**Crystals that contain phosphorus: calculated mean nearest-neighbour distance, formation energy and bulk modulus**

This table reports calculated mean nearest-neighbour distance, formation energy and bulk modulus for 14 crystals that contain phosphorus. The calculations used PET-OMat-S in UPET.

| crystal | structure | mean nearest-neighbour distance (Å) | formation energy (eV/atom) | bulk modulus (GPa) |
|---|---|---|---|---|
| Ga3SbAsP | Imm2 | 2.50 | -0.2514 | 56.97 |
| Rb6AsP | P-6m2 | 3.53 | -0.2040 | 10.77 |
| Na6BiP | P-6m2 | 2.98 | -0.3331 | 19.20 |
| Ga5InAs2P4 | Cm | 2.42 | -0.3450 | 65.57 |
| Ga4SbAs2P | Cm | 2.46 | -0.2728 | 57.25 |
| Al3AsP2 | Cmc2_1 | 2.40 | -0.5757 | 77.21 |
| Al4As3P | Cm | 2.44 | -0.5096 | 68.89 |
| B2PN | Cm | 1.67 | -0.3150 | 176.72 |
| Al2GaP2N | Cm | 2.09 | -0.6141 | 99.48 |
| Sr4Sn2BiSbP4 | I4mm | 2.69 | -0.7149 | 40.77 |
| Be2Ge2As3P | Pm | 2.29 | -0.1498 | 67.29 |
| TaP | WC type | 2.54 | -0.9192 | 197.43 |
| In3SbP2 | Pm | 2.62 | -0.1542 | 47.47 |
| Cu6AsP3 | R-3m | 2.33 | 0.1111 | 96.18 |

With 197.43 GPa, TaP shows the highest bulk modulus of the crystals listed, whereas Rb6AsP shows the lowest bulk modulus, 10.77 GPa. Crystals with a higher bulk modulus tend to have a smaller mean nearest-neighbour distance. The tendency does not hold for TaP relative to Be2Ge2As3P: with 197.43 GPa against 67.29 GPa, TaP has the higher bulk modulus, but its mean nearest-neighbour distance of 2.54 Å is larger than that of Be2Ge2As3P, 2.29 Å.